## Comparing mean nearest-neighbour distance, density and lattice parameter c across crystals of space group Cmc2_1 that contain sulfur

For 12 crystals of space group Cmc2_1 that contain sulfur, we worked out the mean nearest-neighbour distance, density and lattice parameter c. The method was PET-MAD-S 1.6, and the program was UPET 0.3.1. The table shows the values. The mean atomic mass follows from the formula alone. It is not a result of the calculations.

```
crystal	mean nearest-neighbour distance (Å)	density (g/cm³)	c (Å)	mean atomic mass (u)
Cs2S3	2.63	3.45	8.11	72.4
Ti2SN2	1.98	2.81	5.35	31.2
K2S3	2.52	2.13	7.44	34.9
Ag2GeS3	2.31	4.76	6.46	64.1
CuPtAsS2	2.30	7.50	5.90	79.5
Rb2S3	2.57	2.90	7.74	53.4
K2SeS2	2.65	2.61	7.51	44.3
Mg3Se2S	2.50	2.90	6.69	43.8
Na2S3	2.42	2.22	6.87	28.4
Li4ZrS3O	2.15	2.43	7.35	25.7
Li2S3	2.26	1.93	7.29	22.0
PdPt2S3	2.32	9.25	5.86	98.8
```

Cs2S3 has the largest lattice parameter c in the table, at 8.11 Å. Ti2SN2 has the smallest lattice parameter c, at 5.35 Å. The mean nearest-neighbour distance and the lattice parameter c tend to rise together. A crystal with a larger mean nearest-neighbour distance usually has a larger lattice parameter c too.

Compare PdPt2S3 with Li4ZrS3O. The mean nearest-neighbour distance is larger for PdPt2S3 (2.32 Å) than for Li4ZrS3O (2.15 Å). But the lattice parameter c of PdPt2S3 (5.86 Å) is smaller than that of Li4ZrS3O (7.35 Å). We can follow one element down its group: Li2S3 7.29 Å, Na2S3 6.87 Å, K2S3 7.44 Å, Rb2S3 7.74 Å, Cs2S3 8.11 Å. The lattice parameter c does not follow a single direction.